The table below lists the mean nearest-neighbour distance and density of 10 crystals that contain fluorine, all calculated with r2SCAN in the unnamed code.

```
crystal	mean nearest-neighbour distance (Å)	density (g/cm³)
Li2F (CdI2 type)	2.015	1.5
SrGeF6 (Fm-3m)	1.875	3.1
Na2CuF4 (P2_1/c)	2.012	3.7
Cd3Br2Cl2F2 (Fmmm)	2.378	3.9
RbCdF3 (cubic perovskite)	2.391	4.9
Sr2Ti2As2OF2 (I4/mmm)	2.369	5.0
SrCdPF (P4/nmm)	2.594	5.1
Sr2CdSe2F2 (P-4m2)	2.564	5.1
CsZnF3 (cubic perovskite)	2.283	5.7
La2HSe2F (P-6m2)	2.655	6.1
```

Among the entries, La2HSe2F has the highest density at 6.1 g/cm³, while Li2F has the lowest, at 1.5 g/cm³. In general, a higher density goes along with a larger mean nearest-neighbour distance in this set. This is not without exceptions. CsZnF3, whose density of 5.7 g/cm³ is higher than that of RbCdF3 (4.9 g/cm³), has a mean nearest-neighbour distance of 2.283 Å, which is smaller than the 2.391 Å of RbCdF3.